### A survey of mean nearest-neighbour distances in crystals that contain oxygen

For 10 crystals that contain oxygen we collect here the mean nearest-neighbour distances, obtained from calculations with PET-OMAD-S in UPET. The mean atomic mass is not a result of the calculations. It follows directly from the chemical formula.

| crystal | structure | mean nearest-neighbour distance (Å) | mean atomic mass (u) |
|---|---|---|---|
| CrWO6 | P4/nmm | 1.742 | 41.5 |
| Sc3AlO6 | Cm | 1.964 | 25.8 |
| HfTiO4 | P-4m2 | 1.971 | 48.4 |
| Hf3TiO8 | Pmm2 | 1.984 | 59.3 |
| RbRu4O8 | I4/m | 2.027 | 47.5 |
| Mg3Cd2O5 | Immm | 2.139 | 37.8 |
| CdSn2O3 | C2/m | 2.166 | 66.3 |
| Y2SeO2 | P-3m1 | 2.399 | 57.8 |
| LaCuSeO | P4/nmm | 2.423 | 74.4 |
| BaBiBrO2 | I4mm | 2.543 | 91.6 |

In this set, no crystal exceeds BaBiBrO2 in mean nearest-neighbour distance (2.543 Å), and none falls below CrWO6 (1.742 Å). As a rule, crystals with a larger mean nearest-neighbour distance also tend to have a higher mean atomic mass, though the tendency is not strict. The tendency breaks down for Mg3Cd2O5 and HfTiO4: Mg3Cd2O5 has the larger mean nearest-neighbour distance of the two (2.139 Å against 1.971 Å), yet its mean atomic mass (37.8 u) is lower than that of HfTiO4 (48.4 u).